The change in volume per atom and distance to the site's neighbours shown here for 12 point defects in crystals that contain caesium were not measured but calculated, with PET-OMat-S+D3(BJ) as implemented in UPET.

| crystal | crystal structure | defect | change in volume (%) | mean distance to neighbours (Å) |
|---|---|---|---|---|
| CsMgF3 | cubic perovskite | 25% In | 7.69 | 2.3304 |
| CsCuO | Cmcm | Pb-doped, cell of 36 atoms | 3.50 | 2.2367 |
| Cs2InTlH6 | Fm-3m | Pb-doped, cell of 40 atoms | 2.29 | 2.3917 |
| Cs2YAgCl6 | Fm-3m | S-doped, cell of 30 atoms | -0.15 | 2.5176 |
| CsICl2 | R-3m | Te-doped, cell of 32 atoms | -0.33 | 2.5709 |
| CsK3Br4 | Im-3m | S-doped, cell of 32 atoms | -0.50 | 3.4247 |
| CsAuTe | Pmma | As-doped, −2.4% biaxial strain in the (001) plane, cell of 24 atoms | -0.81 | 2.4541 |
| Cs2AgSbCl6 | Fm-3m | S-doped, cell of 30 atoms | -1.15 | 2.4391 |
| CsKF2 | P4/mmm | Ba-doped, cell of 32 atoms | -1.17 | 2.6089 |
| CsRb3H4 | Pm-3m | Ba-doped, cell of 32 atoms | -1.57 | 2.7242 |
| Cs2SnBr6 | Fm-3m | 16.7% Se | -2.35 | 2.5987 |
| CsPbI3 | I4/mcm | 8.33% S | -4.14 | 2.6419 |

The largest change in volume per atom in the table was found for CsMgF3 with 25% In (7.69 %), the smallest for CsPbI3 with 8.33% S (-4.14 %). On the whole, the distance to the site's neighbours decreased as the change in volume per atom increased, so that crystals with a larger change in volume per atom mostly had a smaller distance to the site's neighbours. A comparison of S-doped CsK3Br4 and Cs2SnBr6 with 16.7% Se gave a contrary result: S-doped CsK3Br4 had a larger change in volume per atom (-0.50 %, against -2.35 % for Cs2SnBr6 with 16.7% Se), but its distance to the site's neighbours was larger (3.4247 Å, against 2.5987 Å).